# Bulk modulus and melting point of crystals with the rock-salt structure

I calculated bulk modulus and melting point for 6 crystals with the rock-salt structure with r2SCAN, using VASP 6.6.1. The results are collected in the table below. Melting points come from a machine-learned potential, with a correction to r2SCAN. I derived the mean atomic mass from each formula. It is not a calculated result.

```
crystal  bulk modulus (GPa)  melting point (K)  mean atomic mass (u)
CaS                   60.99               2679                    36
CaSe                  51.50               2503                    60
AgBr                  45.95                435                    94
SrS                   52.48               2632                    60
CaO                  117.12               2969                    28
CsI                    9.73                749                   130
```

Crystals with a higher mean atomic mass mostly have a lower bulk modulus. The largest value of bulk modulus in this set, 117.12 GPa, is that of CaO. The smallest, 9.73 GPa, is that of CsI. Down the group, the bulk modulus drops from one member to the next: CaO 117.12 GPa, CaS 60.99 GPa, CaSe 51.50 GPa.